# Calculated density of states near the Fermi level, mean nearest-neighbour distance and net spin moment per atom of films that contain copper

The table lists the density of states near the Fermi level, mean nearest-neighbour distance and net spin moment per atom of 11 films that contain copper, calculated with PBE in Quantum ESPRESSO.

```
crystal	crystal structure	film	DOS within 0.2 eV of the Fermi level (states/eV per atom)	mean nearest-neighbour distance (Å)	net moment per atom (μB)
Ni2Cu3(001)	–	13 Å, Ni at the surface	1.1	2.4640	0.043
Al3CoCuRu(010)	Amm2	4.1 Å	0.8	2.5081	0.060
CuRh2(101)	I4/mcm	9.1 Å	1.7	2.4861	0.093
Ni2Cu5Pt7(11-20)	–	10 Å, Ni at the surface	0.9	2.5832	0.172
ZrTiCu2(110)	P4/mmm	6.7 Å	1.3	2.6322	0.225
CoNi2Cu3(110)	Pmmm	4.1 Å	0.9	2.4448	0.520
CoNiCu(010)	Imm2	9.0 Å	1.2	2.4510	0.807
MnAl2Cu(110)	P4/mmm	4.0 Å	0.5	2.5429	0.835
Fe2CuAuBi2(001)	–	8 Å, Bi at the surface	1.1	2.6975	0.905
Co3NiCu2(100)	C2/m	6.2 Å	1.3	2.4652	0.984
MnAlCoCu(110)	P4mm	6.3 Å	0.6	2.4728	1.159
```

Of all entries, MnAlCoCu(110) has the largest net spin moment per atom (1.159 μB). The smallest belongs to Ni2Cu3(001) (0.043 μB). No clear relation between the net spin moment per atom and the density of states near the Fermi level is apparent in these data.